This table holds the bulk modulus and lattice parameter a that I calculated for 11 crystals with the half-Heusler structure. The calculations were done with LDA in Quantum ESPRESSO 7.5.

| crystal | bulk modulus (GPa) | a (Å) |
|---|---|---|
| LiAlSi | 68.73 | 5.841 |
| PtRhSi | 250.55 | 5.563 |
| TiPdGe | 161.52 | 5.832 |
| ZrPdGe | 154.35 | 6.046 |
| BaMgGe | 37.03 | 7.155 |
| ScNiAs | 140.60 | 5.702 |
| TiNiGe | 173.26 | 5.539 |
| CaMgGe | 48.47 | 6.613 |
| ScCuSn | 105.61 | 6.070 |
| SrMgGe | 42.11 | 6.876 |
| CoPtSi | 237.65 | 5.403 |

I find the highest bulk modulus for PtRhSi (250.55 GPa) and the lowest for BaMgGe (37.03 GPa). The bulk modulus and the lattice parameter a tend to move in opposite directions: a higher bulk modulus usually comes with a smaller lattice parameter a. PtRhSi and TiNiGe are an exception. PtRhSi has the higher bulk modulus (250.55 GPa against 173.26 GPa). Yet its lattice parameter a is larger, at 5.563 Å against 5.539 Å.